# Table of minimum direct gaps for crystals that contain nitrogen

Calculated data: minimum direct gaps of 21 crystals that contain nitrogen. Method: mBJ. Program: VASP. Before these calculations, all structures had been relaxed with PBEsol. Unlike the other columns, the mean atomic mass is derived from the formula.

```
crystal,structure,minimum direct gap (eV),mean atomic mass (u)
Cu4HN,P-43m,0.157,44.87
Sn3N4,Fd-3m,1.430,58.88
Ca3AsN,Pnma,1.590,41.83
AlGaIn2N4,Pc,1.936,47.80
ScAlInN3,I4mm,1.938,38.13
GaInN2,R-3m,2.104,53.14
Sc4InN5,C2/m,2.112,36.47
YAl2InN4,P2/m,2.533,39.21
Sc2InN3,Immm,2.592,41.13
Sc2GaN3,Immm,2.653,33.61
Ge5SnN8,Pm,2.831,42.42
ScAl2InN4,Pm,3.323,33.72
ScAl2BN4,Pm,3.452,20.72
Al3Ga2InN6,Cm,3.573,34.94
ScAlGa2N4,P-42m,4.118,33.43
MgGeN2,R-3m,4.185,31.24
ScNO4,I-4,4.429,20.49
Al2GaN3,Cmc2_1,4.561,27.62
ZnSiN2,Pna2_1,4.754,30.37
Mg2SiGeN4,Pc,4.954,25.67
Cs2LiIrC6N6,Fm-3m,6.262,38.82
```

Minimum direct gap and mean atomic mass tend to move in opposite directions. Where the minimum direct gap is larger, the mean atomic mass is mostly lower. Compare Cs2LiIrC6N6 with ScAl2BN4. Cs2LiIrC6N6 has the larger minimum direct gap (6.262 eV against 3.452 eV), but its mean atomic mass is higher (38.82 u against 20.72 u). Ge5SnN8 and ScAlInN3 do not follow the trend either. The minimum direct gap of Ge5SnN8 (2.831 eV) is larger than that of ScAlInN3 (1.938 eV), but the mean atomic mass of Ge5SnN8 (42.42 u) is higher than the mean atomic mass of ScAlInN3 (38.13 u).